Listed below are 9 crystals of space group P2/m that contain selenium with their formation energies, as obtained from PBEsol calculations in SIESTA 5.4.2. The mean atomic mass is not a calculated result but follows directly from the chemical formula.

| crystal | mean atomic mass (u) | formation energy (eV/atom) |
|---|---|---|
| ScAlSeS2 | 43.01 | -1.24 |
| ScGaSeS2 | 51.55 | -1.04 |
| ScInSeS2 | 60.57 | -1.07 |
| NaSbTeSe | 87.83 | -0.54 |
| ScInTe2Se | 98.79 | -0.73 |
| GaInTl2Se4 | 113.65 | -0.49 |
| Cd6Te5Se | 115.95 | -0.28 |
| Sn6Te5Se | 119.10 | -0.34 |
| Pb6Te5Se | 163.35 | -0.43 |

Among the listed crystals, the formation energy of Cd6Te5Se is highest and that of ScAlSeS2 is lowest, with -0.28 eV/atom and -1.24 eV/atom respectively. The mean atomic mass and the formation energy largely increase together: the higher the formation energy, the higher the mean atomic mass in most cases. One deviation is found for Cd6Te5Se and Pb6Te5Se. The formation energy is -0.28 eV/atom for Cd6Te5Se and -0.43 eV/atom for Pb6Te5Se, while the mean atomic mass is 115.95 u and 163.35 u, so the mean atomic mass of Cd6Te5Se is lower despite its higher formation energy. For the series ScAlSeS2 -1.24 eV/atom, ScGaSeS2 -1.04 eV/atom, ScInSeS2 -1.07 eV/atom, where only one element changes down its group, the formation energy is not found to vary monotonically.